### Results for crystals that contain aluminium: bulk modulus, volume per atom and maximum zone-centre phonon frequency without LO shift

Calculations with RPBE, carried out in SIESTA 5.4.2, provided the bulk modulus, volume per atom and maximum zone-centre phonon frequency without LO shift of the 12 crystals that contain aluminium given in the table. The mean atomic mass is not a calculated quantity. It follows directly from the chemical formula.

| crystal | structure | mean atomic mass (u) | bulk modulus (GPa) | volume per atom (Å³) | max. phonon at Γ, no LO shift (cm⁻¹) |
|---|---|---|---|---|---|
| MgAlHC | P4/mmm | 16.08 | 113.6 | 10.3 | 879.53 |
| Ba2NbAlO6 | Fm-3m | 49.05 | 146.8 | 13.3 | 714.50 |
| Al2PN | P3m1 | 24.74 | 103.3 | 15.6 | 620.20 |
| Al2Co | I4/mmm | 37.63 | 143.5 | 13.0 | 457.78 |
| Al2Ni | Immm | 37.55 | 130.7 | 13.6 | 445.05 |
| AlGaInP3 | P3m1 | 50.74 | 66.9 | 23.4 | 421.72 |
| Al3SbAs2 | P3m1 | 58.76 | 56.4 | 26.5 | 354.36 |
| Al4CoPt | I422 | 60.32 | 117.2 | 15.5 | 350.87 |
| Al2SbAs | P-4m2 | 62.66 | 53.7 | 27.5 | 349.87 |
| Al4NiPt | I422 | 60.28 | 125.0 | 15.5 | 348.74 |
| Al3Sb2As | Imm2 | 66.56 | 51.5 | 28.7 | 330.56 |
| AlSb | zinc blende | 74.37 | 47.9 | 30.9 | 306.46 |

In general, a higher bulk modulus is accompanied by a smaller volume per atom. An exception to this trend is Al2Ni: its bulk modulus is higher than that of MgAlHC (130.7 GPa vs 113.6 GPa), yet its volume per atom is larger (13.6 Å³ vs 10.3 Å³). A mean bulk modulus of 52.4 GPa is obtained for the 4 crystals that contain antimony, compared with 118.4 GPa for the rest. It is known that RPBE usually yields slightly larger volumes than measured. The resulting densities are therefore slightly too low.